**Table of elastic constant C44, product of resistivity and mean free path and Poisson's ratio for crystals of four elements**

Below are the elastic constant C44, product of resistivity and mean free path and Poisson's ratio of 9 crystals of four elements. The values come from r2SCAN calculations done in the unnamed plane-wave code, not from measurement.

| crystal | structure | C44 (GPa) | resistivity × mean free path (×10⁻¹⁶ Ω m²) | Poisson's ratio |
|---|---|---|---|---|
| V2WCN2 | P3m1 | 258.91 | 37.94 | 0.202 |
| Nb2WCN2 | P3m1 | 240.54 | 53.41 | 0.224 |
| Hf2NbCN2 | P-3m1 | 211.54 | 9.56 | 0.231 |
| TaWMoP3 | P3m1 | 190.94 | 12.95 | 0.248 |
| TiTaCN | P4/mmm | 180.76 | 7.09 | 0.232 |
| Hf2WCN2 | P3m1 | 130.13 | 12.30 | 0.242 |
| ZrVWC2 | R3m | 128.15 | 15.84 | 0.251 |
| TaAlWMo | F-43m | 111.02 | 7.06 | 0.416 |
| TiNbRuMo | F-43m | 73.12 | 7.45 | 0.315 |

The product of resistivity and mean free path ranges from 7.06 ×10⁻¹⁶ Ω m² for TaAlWMo to 53.41 ×10⁻¹⁶ Ω m² for Nb2WCN2. As a rule, the product of resistivity and mean free path tends to be larger where the elastic constant C44 is higher. Against the tendency, the product of resistivity and mean free path of Hf2NbCN2 is smaller than that of ZrVWC2 (9.56 ×10⁻¹⁶ Ω m² against 15.84 ×10⁻¹⁶ Ω m²), even though Hf2NbCN2 has the higher elastic constant C44 (211.54 GPa against 128.15 GPa).